Calculated values of density of states near the Fermi level and Fermi velocity follow for 11 crystals that contain copper. Method: PBEsol+D3(BJ). Program: GPAW. The input structures had already been relaxed using PBE. Unlike the other columns, mean atomic mass is not a calculated value. It is set by the formula.

```
crystal            DOS within 0.2 eV of the Fermi level (states/eV per atom)  mean Fermi velocity (×10⁵ m/s)  mean atomic mass (u)
CuO (P4_2/mmc)                                                          0.55                             3.0                  39.8
MgCuPBr (P4/mmm)                                                        0.62                             4.2                  49.7
MgCuSbBr (P4/mmm)                                                       0.61                             4.4                  72.4
MgCuAsBr (P4/mmm)                                                       0.60                             4.5                  60.7
MgCuBiBr (P4/mmm)                                                       0.55                             4.8                  94.2
CuS (P4_2/mmc)                                                          0.39                             6.3                  47.8
Cu2BiSb (P-6m2)                                                         0.42                             7.8                 114.5
LiCu3 (I4/mmm)                                                          0.31                             8.8                  49.4
CuAu (WC type)                                                          0.27                            13.0                 130.3
Zn2CuAu (Heusler)                                                       0.24                            13.6                  97.8
ZnCu (CsCl type)                                                        0.25                            13.7                  64.5
```

Sorting by density of states near the Fermi level roughly reverses the order by Fermi velocity. A higher density of states near the Fermi level mostly means a lower Fermi velocity. The trend fails for MgCuSbBr and CuO. Of the two, MgCuSbBr has the higher density of states near the Fermi level, at 0.61 states/eV per atom against 0.55 states/eV per atom. Yet its Fermi velocity of 4.4 ×10⁵ m/s is higher than the 3.0 ×10⁵ m/s of CuO.